# Calculated density of states near the Fermi level and layer spacing of sheets that contain tellurium

For each of 8 sheets that contain tellurium the table gives density of states near the Fermi level and layer spacing from LDA calculations run in GPAW 26.7.0.

```
crystal,form,DOS within 0.2 eV of the Fermi level (states/eV per atom),layer spacing (Å)
Ni2TeSe,2 layers,0.991,5.394
TaTeS,5 layers,0.728,6.393
CoTe2,"parallel, Te over Co",0.531,5.787
ZrTe2,2 layers,0.322,6.504
HfTe2,2 layers,0.288,6.527
HfTeS,"turned 180°, Te over Te",0.267,6.266
HfTeSe,3 layers,0.248,6.314
B2TeC,"turned 180°, B over B",0.215,6.201
```

The highest density of states near the Fermi level belongs to Ni2TeSe, at 0.991 states/eV per atom, and the lowest density of states near the Fermi level to B2TeC, at 0.215 states/eV per atom. The table shows no clear relation between density of states near the Fermi level and layer spacing. Averaged over the 3 crystals that contain hafnium, the density of states near the Fermi level is 0.268 states/eV per atom, against 0.557 states/eV per atom for the rest.